The table below lists the minimum optical phonon frequency, elastic constant C33, Debye temperature and elastic constant C13 of 8 crystals of space group I4mm that contain ruthenium. All values were calculated with PET-OMat-S in UPET.

```
crystal  min. optical phonon at Γ (cm⁻¹)  C33 (GPa)  elastic Debye temperature (K)  C13 (GPa)
AlRhRu                               125      226.9                         409.75     194.55
NiIrRu                               153      342.8                         443.61     196.93
CoRhRu                               149      349.6                         502.21     158.25
AlCoRu                               201      238.7                         478.05     154.50
CoIrRu                               139      396.6                         472.26     171.62
AlCuRu                               181      199.5                         359.20     148.84
NiCuRu                               149      228.1                         408.71     168.25
CoNiRu                               165      249.7                         478.67     144.80
```

As a general tendency, the elastic constant C13 is lower where the minimum optical phonon frequency is higher. NiIrRu and CoIrRu go against this. With 153 cm⁻¹, NiIrRu has the higher minimum optical phonon frequency (for CoIrRu it is 139 cm⁻¹), but the elastic constant C13 of NiIrRu, 196.93 GPa, is higher than that of CoIrRu, 171.62 GPa.